### Electron affinity, ionisation energy and minimum direct gap of films with (11-20) faces

Entries: 10 films with (11-20) faces. For each, electron affinity, ionisation energy and minimum direct gap as calculated with PW91 (SIESTA 5.4.2). Before the runs, all structures had been relaxed with PBE.

| crystal | crystal structure | film | electron affinity (eV) | ionisation energy (eV) | minimum direct gap (eV) |
|---|---|---|---|---|---|
| AlInSbAs(11-20) | R3m | 6.5 Å | 4.57 | 4.8 | 0.350 |
| Si2GeC(11-20) | R3m | 3.6 Å | 4.04 | 4.9 | 1.025 |
| Al2PN(11-20) | P3m1 | 5.2 Å | 3.86 | 5.3 | 1.631 |
| Sn4PbTe2S3(11-20) | R3m | 4.3 Å | 3.38 | 4.6 | 1.279 |
| ZnBeO2(11-20) | P3m1 | 7.4 Å | 3.34 | 6.0 | 2.624 |
| Si5Ge(11-20) | P3m1 | 3.9 Å, H-capped | 2.98 | 5.2 | 2.169 |
| Sc3AlN4(11-20) | R-3m | 7.8 Å | 2.91 | 3.2 | 0.279 |
| Sc3Al2GaN6(11-20) | – | 9 Å, Ga at the surface | 2.78 | 3.7 | 1.150 |
| NaHClF(11-20) | R3m | 8.1 Å | 2.02 | 7.1 | 5.091 |
| BaCuP(11-20) | P6_3/mmc | 4.2 Å | 1.43 | 2.4 | 1.137 |

Crystals with a higher ionisation energy mostly have a larger minimum direct gap as well. Counterexample: ionisation energy of AlInSbAs(11-20) is higher than that of Sc3Al2GaN6(11-20) (4.8 eV, 3.7 eV), yet the minimum direct gap of AlInSbAs(11-20) is smaller (0.350 eV, 1.150 eV). The 4 crystals that contain aluminium average 0.853 eV in minimum direct gap. The others average 2.221 eV.